This update covers 14 zirconium-doped crystals, with the distance to the site's neighbours and change in volume per atom of each calculated with SevenNet-l3i5 in SevenNet.

```
crystal    crystal structure                      defect  mean distance to neighbours (Å)  change in volume (%)
GaP              zinc blende  Zr-doped, cell of 32 atoms                            2.509                 1.748
HfTi2NbN4               P3m1  Zr-doped, cell of 32 atoms                            2.236                 1.649
TiTaRu2               P4/mmm  Zr-doped, cell of 32 atoms                            2.767                 1.577
Ta2Nb2C3                 R3m  Zr-doped, cell of 28 atoms                            2.266                 1.337
TiAl3                 I4/mmm  Zr-doped, cell of 36 atoms                            2.898                 1.209
NbAl3                 I4/mmm  Zr-doped, cell of 36 atoms                            2.887                 1.033
LuYF6                   P2/m  Zr-doped, cell of 32 atoms                            2.223                 1.026
Hf3Nb2Al3           P6_3/mcm  Zr-doped, cell of 32 atoms                            2.818                 0.873
TaNbCoRu5               Immm  Zr-doped, cell of 32 atoms                            2.807                 0.842
NbCoPb          half-Heusler  Zr-doped, cell of 24 atoms                            2.654                 0.780
Ta15W                  Pm-3m  Zr-doped, cell of 32 atoms                            2.931                 0.524
InAlN2                 I-42d  Zr-doped, cell of 32 atoms                            2.118                 0.399
YSc4N5                I4/mmm  Zr-doped, cell of 50 atoms                            2.254                −0.886
YSb              zinc blende  Zr-doped, cell of 32 atoms                            2.762                −4.822
```

None of the other crystals reaches the change in volume per atom of Zr-doped GaP, which is 1.748 %, and none goes below that of Zr-doped YSb, which is −4.822 %. Across these crystals, the change in volume per atom does not follow the distance to the site's neighbours in any obvious direction. Compare Zr-doped TiTaRu2 and Zr-doped YSb. Their distance to the site's neighbours values, 2.767 Å and 2.762 Å, are nearly equal, whereas their change in volume per atom values, 1.577 % and −4.822 %, are clearly apart. The mean change in volume per atom is −1.561 % among the 3 crystals that contain yttrium and 1.088 % among those that don't.